### Calculated mean nearest-neighbour distance, formation energy and density of crystals that contain gallium

Calculations with LDA in VASP give the mean nearest-neighbour distance, formation energy and density of the 9 crystals that contain gallium listed in the table below. Unlike the other columns, the mean atomic mass is not calculated but follows from the formula alone.

| crystal | structure | mean nearest-neighbour distance (Å) | mean atomic mass (u) | formation energy (eV/atom) | density (g/cm³) |
|---|---|---|---|---|---|
| Sc3Al3Ga5BN12 | P31m | 1.860 | 30.97 | -1.2485 | 4.660 |
| TiGaNi | P-62m | 2.449 | 58.76 | -0.6223 | 7.483 |
| LiLaGa3 | I-4m2 | 2.643 | 71.00 | -0.5926 | 6.284 |
| Ga2PtRu | P4/mmm | 2.586 | 108.90 | -0.4869 | 13.258 |
| Ga6AsP2N3 | P31m | 2.056 | 49.77 | -0.2796 | 5.341 |
| SrHfMn2Ga10 | Pmmm | 2.541 | 76.66 | -0.2411 | 7.752 |
| AlGaAg2Te4 | P3m1 | 2.613 | 102.86 | -0.1426 | 5.776 |
| GaAlSb2 | F-43m | 2.633 | 85.06 | -0.1250 | 4.990 |
| GaInSb2 | R3m | 2.670 | 107.02 | -0.0828 | 5.780 |

Of all the crystals in the table, GaInSb2 has the highest formation energy, -0.0828 eV/atom, and Sc3Al3Ga5BN12 the lowest, -1.2485 eV/atom. A higher formation energy mostly goes together with a higher mean atomic mass in this table, although some crystals depart from this. One departure from the rule is found in GaAlSb2, whose formation energy of -0.1250 eV/atom is higher than the -0.4869 eV/atom of Ga2PtRu, while its mean atomic mass of 85.06 u is lower than the 108.90 u of Ga2PtRu.

Calculations with LDA usually give slightly smaller volumes than measurement, and therefore slightly higher densities. Calculations of this kind do not show whether all of these crystals can be made, and some of them exist only on paper.